Films with (111) faces, computed mean nearest-neighbour distance and work function

For 9 films with (111) faces, mean nearest-neighbour distance and work function were computed. The method was PBE, and the program was VASP. The table shows the results.

| crystal | crystal structure | film | mean nearest-neighbour distance (Å) | work function (eV) |
|---|---|---|---|---|
| Li2Zn3Cd(111) | – | 11 Å, Cd at the surface | 2.6626 | 3.936 |
| Ni2MoSi3(111) | – | 13 Å, Mo at the surface | 2.3273 | 3.969 |
| Rh(111) | fcc | 8.9 Å | 2.6789 | 5.130 |
| Tl(111) | bcc | 16.1 Å | 3.3432 | 3.559 |
| InAg3(111) | – | 10 Å, Ag at the surface | 2.9673 | 4.348 |
| Pt(111) | – | 12 Å, Pt at the surface | 2.7942 | 5.698 |
| Lu2Al3Ga3(111) | – | 10 Å, Al at the surface | 2.9303 | 4.188 |
| Ru(111) | fcc | 15.4 Å | 2.6438 | 4.905 |
| Al3Cu2(111) | – | 12 Å, Cu at the surface | 2.6061 | 4.613 |

The work function is largest for Pt(111) (5.698 eV) and smallest for Tl(111) (3.559 eV). In this table, the work function does not follow the mean nearest-neighbour distance in any clear way. The mean nearest-neighbour distance is almost equal for Li2Zn3Cd(111) (2.6626 Å) and Rh(111) (2.6789 Å). The work function is not: 3.936 eV for Li2Zn3Cd(111), 5.130 eV for Rh(111).